Using CP2K 2026.2 with PBE, the effective electron mass, band gap, lattice parameter b and lattice parameter a were calculated for 12 crystals of space group P-1 that contain oxygen, and the results are collected below.

| crystal | electron mass (mₑ) | band gap (eV) | b (Å) | a (Å) |
|---|---|---|---|---|
| LaYH2O4 | 0.506 | 4.006 | 6.233 | 4.41 |
| Si2GeSnO8 | 0.284 | 1.912 | 5.262 | 4.49 |
| HfSiGeSnO8 | 0.319 | 1.682 | 5.516 | 4.63 |
| ZrHfTi2O8 | 1.030 | 2.075 | 5.657 | 4.78 |
| ZrHfSn2O8 | 0.390 | 2.159 | 5.850 | 4.86 |
| Zr2HfSnO8 | 0.531 | 2.340 | 5.868 | 4.88 |
| VBi2SbO8 | 0.442 | 1.213 | 5.466 | 5.00 |
| Ba3Sn2B6O16 | 0.740 | 2.751 | 7.872 | 5.25 |
| Ba2NaCu2AgO4 | 1.040 | 1.504 | 6.455 | 5.59 |
| CaAl2Ga2O7 | 0.403 | 3.083 | 7.971 | 5.60 |
| LuGaAg2O4 | 0.360 | 1.035 | 6.577 | 6.50 |
| Zr7P4O8 | 1.154 | 0.623 | 6.732 | 6.52 |

The largest lattice parameter a in the table belongs to Zr7P4O8 (6.52 Å). The smallest belongs to LaYH2O4 (4.41 Å). As a rule, though not without exception, the crystals with a larger lattice parameter a also show a larger lattice parameter b. The tendency does not hold for VBi2SbO8 and LaYH2O4. Although VBi2SbO8 has a larger lattice parameter a (5.00 Å, against 4.41 Å for LaYH2O4), its lattice parameter b of 5.466 Å is smaller than the 6.233 Å of LaYH2O4. Ba2NaCu2AgO4 (lattice parameter a 5.59 Å, lattice parameter b 6.455 Å) and CaAl2Ga2O7 (lattice parameter a 5.60 Å, lattice parameter b 7.971 Å) are nearly matched in the first property and distinct in the second. The 5 crystals that contain tin have a mean lattice parameter a of 4.82 Å, compared with 5.49 Å for the rest.

These results do not indicate whether each crystal can actually be prepared. Some of the crystals exist only in calculations.